**Table of surface energy, electron affinity and ionisation energy for films with (11-20) faces**

The 11 films with (11-20) faces in this table are compared by surface energy, electron affinity and ionisation energy. The calculations used PBE and were run in VASP 6.6.1.

\begin{tabular}{lrrrrr}
\hline
crystal & crystal structure & film & surface energy (J/m²) & electron affinity (eV) & ionisation energy (eV) \\
\hline
Zn2CdTe3(11-20) & P3m1 & 4.5 Å & 0.16 & 3.3 & 5.4 \\
Cd3SeS2(11-20) & P3m1 & 4.3 Å & 0.25 & 3.9 & 5.9 \\
MgZn4Se4S(11-20) & R3m & 4.0 Å & 0.25 & 3.4 & 5.9 \\
MgZnSe2(11-20) & R3m & 4.1 Å & 0.30 & 3.4 & 6.1 \\
In5Sb2As2P(11-20) & R3m & 8.9 Å & 0.36 & 4.0 & 4.8 \\
Ga2InSbAs2(11-20) & P3m1 & 8.6 Å & 0.42 & 3.9 & 4.8 \\
Ga4SbAsP2(11-20) & R3m & 8.1 Å & 0.49 & 3.9 & 5.0 \\
Al2SbAs(11-20) & P3m1 & 6.3 Å & 0.53 & 4.5 & 5.1 \\
AlInAsP(11-20) & R3m & 6.2 Å & 0.59 & 4.7 & 5.3 \\
Y4CdAs4S(11-20) & R3m & 9.0 Å & 0.61 & 3.3 & 4.5 \\
Si6SnC(11-20) & R3m & 3.8 Å & 0.77 & 4.5 & 4.7 \\
\hline
\end{tabular}

The surface energy ranges from 0.16 J/m² for Zn2CdTe3(11-20) to 0.77 J/m² for Si6SnC(11-20). Crystals with a higher surface energy tend to have a lower ionisation energy. Compare AlInAsP(11-20) (surface energy 0.59 J/m², ionisation energy 5.3 eV) with In5Sb2As2P(11-20) (surface energy 0.36 J/m², ionisation energy 4.8 eV). The surface energy is higher for AlInAsP(11-20), but the ionisation energy is higher, contrary to the tendency. Among the 3 crystals that contain zinc, the surface energy averages 0.24 J/m², and among the others it averages 0.50 J/m².